Below are 7 crystals of space group Pm-3n. The formation energy, density and lattice parameter a in the table come from LDA calculations run in SIESTA. The calculations do not produce the mean atomic mass. It is taken from the formula.

<table>
<tr><th>crystal</th><th>formation energy (eV/atom)</th><th>density (g/cm³)</th><th>a (Å)</th><th>mean atomic mass (u)</th></tr>
<tr><td>MgZr3</td><td>0.084</td><td>5.80</td><td>5.547</td><td>74</td></tr>
<tr><td>NiMo3</td><td>0.025</td><td>10.38</td><td>4.804</td><td>87</td></tr>
<tr><td>Zr3Tl</td><td>-0.212</td><td>9.32</td><td>5.544</td><td>120</td></tr>
<tr><td>AlMo3</td><td>-0.251</td><td>8.87</td><td>4.903</td><td>79</td></tr>
<tr><td>Zr3Hg</td><td>-0.383</td><td>9.66</td><td>5.464</td><td>119</td></tr>
<tr><td>Zr3Au</td><td>-0.415</td><td>9.89</td><td>5.407</td><td>118</td></tr>
<tr><td>Zr3Sn</td><td>-0.430</td><td>7.70</td><td>5.532</td><td>98</td></tr>
</table>

- Of all entries, MgZr3 has the largest lattice parameter a (5.547 Å), while the lattice parameter a of NiMo3 is smallest (4.804 Å).
- The density and the lattice parameter a tend to move in opposite directions in this table.
- Zr3Hg has a higher density than AlMo3 (9.66 g/cm³ vs. 8.87 g/cm³), yet the lattice parameter a of Zr3Hg is larger: 5.464 Å vs. 4.903 Å.